# Results for antimony-doped crystals that contain oxygen: change in volume per atom and maximum gap near the Fermi level

This table lists the change in volume per atom and maximum gap near the Fermi level of 13 antimony-doped crystals that contain oxygen. All values were calculated with PBE in VASP.

| crystal | crystal structure | defect | change in volume (%) | max. gap near the Fermi level (eV) |
|---|---|---|---|---|
| CaBi2O4 | Imma | Sb-doped, cell of 28 atoms | -0.4 | 1.70 |
| SiPbB2O6 | R-3 | Sb-doped, cell of 40 atoms | 0.0 | 2.87 |
| ZnSnO3 | R32 | Sb-doped, cell of 40 atoms | 0.9 | 0.77 |
| ZrO2 | P4_2/nmc | Sb-doped, cell of 24 atoms | 1.3 | 1.95 |
| ZnBeO2 | P3m1 | Sb-doped, cell of 48 atoms | 1.3 | 1.36 |
| MgZn3Cd2O6 | R3 | Sb-doped, cell of 24 atoms | 1.3 | 0.52 |
| HfGeSn2O8 | Cmm2 | Sb-doped, cell of 24 atoms | 1.4 | 0.91 |
| SiSn3O8 | Cmmm | Sb-doped, cell of 24 atoms | 1.6 | 0.38 |
| ZrHfTi2O8 | Imm2 | Sb-doped, cell of 36 atoms | 1.7 | 1.81 |
| Zn2GeSnO6 | R3 | Sb-doped, cell of 40 atoms | 3.3 | 0.83 |
| Si2N2O | Cmc2_1 | Sb-doped, cell of 30 atoms | 3.4 | 2.30 |
| ZnGeO3 | R-3 | Sb-doped, cell of 40 atoms | 3.4 | 1.67 |
| MgZnO2 | Amm2 | Sb-doped, cell of 24 atoms | 7.8 | 0.64 |

In this table, the change in volume per atom and the maximum gap near the Fermi level show no clear relation.